We calculated the density and band gap for 10 crystals of space group Cm using PBE in VASP 6.6.1, and the results are gathered in the table. The mean atomic mass is not a calculated result. It follows directly from the chemical formula.

| crystal | mean atomic mass (u) | density (g/cm³) | band gap (eV) |
|---|---|---|---|
| Al2GaP3 | 36.1 | 2.87 | 1.667 |
| Ag10P2S8ICl3 | 67.9 | 4.95 | 1.272 |
| Al3Ga3BiSb3As2 | 84.5 | 4.98 | 0.188 |
| FeCoB | 41.9 | 7.84 | 0.000 |
| TaNb3Bi2As2 | 128.4 | 10.47 | 0.000 |
| Si3Sn5C2 | 70.2 | 5.50 | 0.000 |
| Hg5Te3Se2 | 154.4 | 7.46 | 0.000 |
| MnCdO2 | 49.8 | 5.45 | 0.000 |
| La4Te3SO4 | 86.2 | 6.26 | 0.000 |
| GeSn6C5 | 70.4 | 6.38 | 0.000 |

The density spans a range from 2.87 g/cm³ for Al2GaP3 up to 10.47 g/cm³ for TaNb3Bi2As2, which mark the lowest and highest values in the set. As a rough rule in this set, the higher the density, the smaller the band gap, with some pairs breaking the pattern.

Band gaps calculated with PBE are usually smaller than measured ones. Calculations of this kind do not tell whether all of these crystals can be made, and some of them exist only on paper.